Calculated band gap and formation energy of crystals that contain bromine

Below are 10 crystals that contain bromine with their band gap and formation energy. Each value was computed in Quantum ESPRESSO at the PBEsol level. The band gaps here come from PBEsol. They are usually smaller than measured values.

```
crystal	structure	band gap (eV)	formation energy (eV/atom)
RbCuAgBr4	P4/nmm	0.00	-0.712
K3Ru2Br10O	I4/mmm	0.00	-1.028
LiScBr2N2	P2_1/c	0.00	-1.048
Cu4BrCl3	P-43m	0.53	-0.387
Sr10As5Br4Cl	R-3m	1.28	-1.665
CsPbI2Br	Pmmm	2.07	-1.231
LiBr	CsCl type	3.06	-1.421
BaSrBr2F2	R-3m	3.06	-2.898
K3LiBr4	Pm-3m	3.99	-1.737
Li2BrCl	Pmc2_1	5.17	-1.767
```

Top of the range in formation energy: Cu4BrCl3, -0.387 eV/atom. Bottom: BaSrBr2F2, -2.898 eV/atom. A larger band gap usually goes with a lower formation energy in this table. The trend fails for Cu4BrCl3 against K3Ru2Br10O. Band gap: 0.53 eV and 0.00 eV. Formation energy: -0.387 eV/atom and -1.028 eV/atom. The formation energy of Cu4BrCl3 is higher despite the larger band gap.